For 13 crystals of space group Pm-3, the lattice parameter a and density of states near the Fermi level were calculated with PBEsol using VASP 6.6.1, and the results are collected in the table below. The calculations do not produce the mean atomic mass, which is determined by the formula of each crystal.

| crystal | mean atomic mass (u) | a (Å) | DOS within 0.2 eV of the Fermi level (states/eV per atom) |
|---|---|---|---|
| Zr6ZnNi | 84 | 5.373 | 1.29 |
| Ta6InSn | 165 | 5.264 | 1.36 |
| Zr6ZnCu | 85 | 5.395 | 1.08 |
| Nb6AlP | 77 | 5.070 | 1.10 |
| V6CoNi | 53 | 4.600 | 1.06 |
| V6InSn | 67 | 4.904 | 1.81 |
| Zr6ZnPd | 90 | 5.416 | 1.30 |
| Ti6CuIr | 68 | 4.941 | 1.35 |
| Ti6AlNi | 47 | 4.959 | 1.35 |
| Nb6ZnNi | 85 | 5.062 | 1.39 |
| V6GaGe | 56 | 4.716 | 1.62 |
| Zr6ZnPt | 101 | 5.403 | 1.26 |
| InW6Sn | 167 | 5.090 | 0.53 |

Of the crystals listed, Zr6ZnPd has the largest lattice parameter a (5.416 Å) and V6CoNi the smallest (4.600 Å). There is a broad tendency for a larger lattice parameter a to go with a higher mean atomic mass. Compare Zr6ZnCu with InW6Sn: the former has the larger lattice parameter a, at 5.395 Å against 5.090 Å, but its mean atomic mass of 85 u is lower than the 167 u of InW6Sn. For the 3 entries that contain vanadium, the mean lattice parameter a comes to 4.740 Å. For all other entries it is 5.197 Å. In the series Zr6ZnNi 5.373 Å, Zr6ZnPd 5.416 Å, Zr6ZnPt 5.403 Å, where only one element changes down a group, the lattice parameter a does not change in a single direction.